Summary of maximum atomic spin moment and density of states near the Fermi level for cobalt-doped crystals

This table holds calculated maximum atomic spin moment and density of states near the Fermi level for 10 cobalt-doped crystals, obtained with r2SCAN in VASP 6.6.1. Structural relaxation had been done separately, with PBEsol.

```
crystal	crystal structure	defect	max. spin moment of an atom (μB)	DOS within 0.4 eV of the Fermi level (states/eV per atom)
PdPt2	I4/mmm	Co-doped, cell of 27 atoms	2.33	1.308
PtRu	R-3m	Co-doped, +1% biaxial strain in the (0001) plane, cell of 32 atoms	2.11	1.189
Mn3Pt	Cu3Au type	Co-doped, cell of 32 atoms	3.46	1.009
Fe3Ni13	P-6m2	Co-doped, cell of 48 atoms	3.11	0.779
MnNi3	Cu3Au type	Co-doped, cell of 32 atoms	3.56	0.693
Fe11Si5	Pm-3m	Co-doped, cell of 32 atoms	2.81	0.654
Fe5Si3	P6_3/mcm	Co-doped, cell of 32 atoms	2.17	0.617
Mn5Si3	P6_3/mcm	Co-doped, cell of 32 atoms	3.00	0.583
Fe3Sn	P6_3/mmc	Co-doped, cell of 24 atoms	2.67	0.519
CaNi4O8	R-3m	Co-doped, cell of 26 atoms	1.64	0.397
```

Co-doped MnNi3 had the largest maximum atomic spin moment, 3.56 μB, and Co-doped CaNi4O8 the smallest, 1.64 μB. The values showed no evident connection between density of states near the Fermi level and maximum atomic spin moment. Across the table, the 3 crystals that contain manganese had a mean maximum atomic spin moment of 3.34 μB, and the others one of 2.41 μB.